## Exercise on crystals of three elements: band gaps

For this exercise we calculated the band gaps of 14 crystals of three elements with r2SCAN+rVV10, using VASP, and collected the results in the table. The crystal structures had been relaxed with PBE+D3(BJ) before these calculations. The mean atomic mass in the table is not a result of the calculations. It follows from the formula alone.

| crystal | mean atomic mass (u) | band gap (eV) |
|---|---|---|
| TaAsF8 (Cmmm) | 40.79 | 2.96 |
| NbCoS4 (P-6m2) | 46.68 | 0.00 |
| VSnS4 (P-3m1) | 49.65 | 0.00 |
| MgSn5O6 (Cm) | 59.49 | 0.90 |
| CdSnO2 (Imma) | 65.78 | 0.70 |
| AlB5Sb6 (P-6m2) | 67.63 | 0.00 |
| Ti3AgSe6 (P-3m1) | 72.53 | 0.00 |
| NbW3S8 (Imm2) | 75.08 | 0.00 |
| Mo2TeSe3 (Imm2) | 92.74 | 0.80 |
| W3MoSe12 (P4) | 99.70 | 0.43 |
| PtSeS (C2/m) | 102.04 | 0.00 |
| W3MoSe8 (Imm2) | 106.60 | 0.92 |
| In4I3Cl (P3m1) | 109.43 | 0.20 |
| GaInTe2 (P-6m2) | 109.94 | 0.55 |

Split the table into the 4 crystals that contain sulfur and the rest. The mean band gap is 0.00 eV in the first group and 0.75 eV in the second. We looked for a link between the mean atomic mass and the band gap in this table and found none that is clear.